# Single layers that contain bromine and their calculated band gap, ionisation energy and electron affinity

Each of the 9 single layers that contain bromine in the table was calculated with PBEsol using the unnamed code, and the columns give their band gap, ionisation energy and electron affinity.

| crystal | band gap (eV) | ionisation energy (eV) | electron affinity (eV) |
|---|---|---|---|
| MgZnBrCl3 | 4.09 | 7.425 | 3.33 |
| Mg2Zn2Br7Cl | 3.66 | 7.169 | 3.51 |
| MgZnBr4 | 3.55 | 7.119 | 3.57 |
| CdPb2Br6 | 2.93 | 6.821 | 3.89 |
| BiBrO | 2.39 | 7.186 | 4.80 |
| IrBr3 | 1.80 | 5.664 | 3.87 |
| Pb2BrN | 0.97 | 5.744 | 4.77 |
| Ge2BrN | 0.83 | 5.095 | 4.27 |
| Sn2BrN | 0.44 | 5.230 | 4.79 |

There is a general tendency in the table for the ionisation energy to be higher when the band gap is larger. The trend does not hold for MgZnBr4 and BiBrO. With 3.55 eV, MgZnBr4 has the larger band gap (against 2.39 eV for BiBrO), but its ionisation energy is lower: 7.119 eV against 7.186 eV.

The band gap ranges from 0.44 eV for Sn2BrN to 4.09 eV for MgZnBrCl3. The 3 crystals that contain nitrogen have a mean band gap of 0.75 eV, compared with 3.07 eV for the rest.